## Table of surface energy, band gap and mean nearest-neighbour distance: films that contain zinc

The surface energy, band gap and mean nearest-neighbour distance of 12 films that contain zinc were computed in the unnamed code at the r2SCAN+D3(BJ) level and are listed here.

```
crystal          crystal structure    film  surface energy (J/m²)  band gap (eV)  mean nearest-neighbour distance (Å)
Zn2Al7(10-10)                P-31m  16.9 Å                    1.2           0.00                               2.7263
NaScZn4N4(100)                P2/m  11.5 Å                    1.1           1.17                               2.0489
ZnSiN2(11-20)                 P3m1  10.7 Å                    1.4           1.33                               1.7564
MgZnO2(010)                   C2/m   6.0 Å                    2.3           1.54                               1.9887
MgZnHgTe3(100)                Imm2  11.2 Å                    0.4           1.57                               2.6946
ZnO(100)                  P4_2/mnm   5.5 Å                    0.9           1.81                               1.8597
Zn4CdTe4Se(100)               Imm2   6.4 Å                    0.5           2.01                               2.5407
InGaZnO4(11-20)                R3m   6.6 Å                    1.4           2.13                               1.9292
Zn2SiO4(010)                  Pbam   4.7 Å                    1.5           2.15                               1.8112
ZnCd2Se2S(100)               I-4m2   4.2 Å                    0.5           2.35                               2.4211
MgZn2Te3(100)                 Imm2  10.9 Å                    0.4           2.39                               2.6289
Zn2SeS(11-20)                 P3m1   7.8 Å                    0.6           2.98                               2.3054
```

At 2.7263 Å, the mean nearest-neighbour distance of Zn2Al7(10-10) is the largest in the set, and at 1.7564 Å, that of ZnSiN2(11-20) is the smallest. As the mean nearest-neighbour distance increases, the surface energy mostly decreases. The tendency fails for Zn2Al7(10-10) and ZnCd2Se2S(100). Although Zn2Al7(10-10) has the larger mean nearest-neighbour distance, 2.7263 Å against 2.4211 Å, its surface energy of 1.2 J/m² is higher than the 0.5 J/m² of ZnCd2Se2S(100). MgZnO2(010) is a further exception. Its mean nearest-neighbour distance is larger than that of ZnSiN2(11-20) (1.9887 Å against 1.7564 Å), yet its surface energy is higher than that of ZnSiN2(11-20) (2.3 J/m² against 1.4 J/m²). With almost equal mean nearest-neighbour distances of 2.7263 Å and 2.6946 Å, the crystals Zn2Al7(10-10) and MgZnHgTe3(100) still differ in surface energy, at 1.2 J/m² and 0.4 J/m².